Crystals that contain oxygen: net spin moment per atom and degree of spin polarisation near the Fermi level

For 9 crystals that contain oxygen, the net spin moment per atom and degree of spin polarisation near the Fermi level were calculated with PBE using VASP 6.6.1. The results are collected in the following table. Prior to these calculations, the structures had been relaxed with PBEsol. The mean atomic mass in the table is not a calculated result but follows directly from the chemical formula.

```
crystal,structure,net moment per atom (μB),mean atomic mass (u),degree of spin polarisation (%)
Ce2AlBiO6,P4/mmm,0.240,61,94.7
VO2,rutile,0.334,28,91.1
La2CoO4,I4/mmm,0.315,57,74.7
Mn3ZnO4,R-3m,1.769,37,56.7
TaFeSn2O6,P4/mmm,0.329,57,55.8
Mg2TaFeO6,Fm-3m,0.101,38,97.4
La2TiNiO6,P4/mmm,0.048,48,6.8
La2TiMnO6,Fm-3m,0.100,48,97.6
VSeO,Cmmm,0.339,49,76.5
```

Knowledge of the degree of spin polarisation near the Fermi level of a crystal in this table gives little indication of its net spin moment per atom. Of all crystals listed, La2TiMnO6 shows the highest degree of spin polarisation near the Fermi level (97.6 %). At the other end of the range stands La2TiNiO6, with 6.8 %. Although the degree of spin polarisation near the Fermi level of Mn3ZnO4 (56.7 %) is close to that of TaFeSn2O6 (55.8 %), the two differ clearly in net spin moment per atom, with 1.769 μB against 0.329 μB. Calculations of this kind do not show whether all of these crystals can be made. Some of them exist only on paper.